Computed mean nearest-neighbour distance, phonon-limited resistivity at 300 K, elastic constant C44 and longitudinal speed of sound for a set of crystals of space group P-6m2

This section turns to 12 crystals of space group P-6m2, whose mean nearest-neighbour distance, phonon-limited resistivity at 300 K, elastic constant C44 and longitudinal speed of sound were computed with PBEsol as implemented in the unnamed plane-wave code and are listed in the table that follows.

| crystal | mean nearest-neighbour distance (Å) | resistivity from phonons at 300 K (μΩ cm) | C44 (GPa) | longitudinal speed of sound (km/s) |
|---|---|---|---|---|
| Ni3Cu3Sn2 | 2.5602 | 10 | 60 | 5.0 |
| Nb5C2N3 | 2.2195 | 19 | 159 | 8.4 |
| Ti4AlSiN2 | 2.2276 | 21 | 147 | 8.6 |
| Nb4AlSiN2 | 2.3176 | 59 | 152 | 7.0 |
| BaAlSi | 2.8299 | 74 | 39 | 5.1 |
| RuMoGe | 2.5511 | 14 | 76 | 6.1 |
| Zn3Pt | 2.6429 | 9 | 45 | 4.1 |
| TiNbCo6 | 2.4407 | 18 | 113 | 6.8 |
| NbMoSiC | 2.2674 | 38 | 195 | 7.2 |
| Al3Ru3W2 | 2.6555 | 56 | 50 | 5.5 |
| InAg6Sn | 2.9108 | 8 | 35 | 3.8 |
| Ta3MoN4 | 2.2000 | 27 | 192 | 6.9 |

The highest elastic constant C44 in the table is found for NbMoSiC, namely 195 GPa, and the lowest for InAg6Sn, namely 35 GPa. The elastic constant C44 and the mean nearest-neighbour distance tend to run in opposite directions here: a higher elastic constant C44 usually goes together with a smaller mean nearest-neighbour distance. The comparison between NbMoSiC and Nb5C2N3 does not fit this picture. The elastic constant C44 of NbMoSiC is 195 GPa, higher than the 159 GPa of Nb5C2N3, but the mean nearest-neighbour distance of NbMoSiC is larger, at 2.2674 Å compared with 2.2195 Å.